# The maximum atomic spin moment and distance to the site's neighbours of titanium-doped crystals

What follows is a table of 10 titanium-doped crystals. For each, the maximum atomic spin moment and distance to the site's neighbours come from calculations with r2SCAN, carried out in VASP.

```
crystal	crystal structure	defect	max. spin moment of an atom (μB)	mean distance to neighbours (Å)
ScTe	NiAs type	Ti-doped, cell of 36 atoms	1.5	2.92
InSb	zinc blende	Ti-doped, cell of 32 atoms	1.0	2.74
GaAgTe2	I-42d	Ti-doped, cell of 32 atoms	0.9	2.69
K2NaGaAs2	C2/c	Ti-doped, cell of 24 atoms	0.8	2.56
ZnS	P6_3mc	Ti-doped, cell of 36 atoms	1.5	2.44
ScCuTeS	Pmm2	Ti-doped, cell of 32 atoms	0.8	2.36
Li2TaSbO6	R3	Ti-doped, cell of 40 atoms	0.2	1.98
KLiNb2O6	C2	Ti-doped, cell of 30 atoms	0.4	1.95
VMnCuO4	Cmcm	Ti-doped, cell of 28 atoms	4.4	1.83
LiV2O5	Pnma	Ti-doped, cell of 32 atoms	0.9	1.73
```

Knowing the distance to the site's neighbours of a crystal here tells us little about its maximum atomic spin moment. The 4 crystals that contain oxygen have a mean distance to the site's neighbours of 1.87 Å, while the rest average 2.62 Å.